Computed maximum atomic spin moment and gap between filled and empty levels across point defects in crystals that contain titanium

The table below lists the maximum atomic spin moment and gap between filled and empty levels of 6 point defects in crystals that contain titanium, all calculated with optB88-vdW in SIESTA 5.4.2. The crystal structures had been relaxed with PBE before these calculations.

| crystal | crystal structure | defect | max. spin moment of an atom (μB) | gap between filled and empty levels (eV) |
|---|---|---|---|---|
| Zr2HfTiO8 | I-42m | Nb-doped, cell of 24 atoms | 0.563 | 0.0 |
| Ti3NiO6 | R3 | 16.7% N | 0.955 | 0.0 |
| Li2TiCoO4 | C2/m | 25% Ni | 2.289 | 0.2 |
| PbTiO3 | P4mm | N-doped, cell of 30 atoms | 0.574 | 0.3 |
| TiO2 | Pnma | Ti vacancy, cell of 23 atoms | 0.796 | 0.4 |
| ZrTi3O8 | C222 | Ti vacancy (site 1 of 2), cell of 35 atoms | 0.627 | 0.4 |

In terms of maximum atomic spin moment, Nb-doped Zr2HfTiO8 sits at the low end with 0.563 μB and Li2TiCoO4 with 25% Ni at the high end with 2.289 μB. We see no clear connection between the maximum atomic spin moment and the gap between filled and empty levels here. The maximum atomic spin moment hardly differs between Nb-doped Zr2HfTiO8 (0.563 μB) and N-doped PbTiO3 (0.574 μB). The gap between filled and empty levels does, though: 0.0 eV for Nb-doped Zr2HfTiO8, 0.3 eV for N-doped PbTiO3.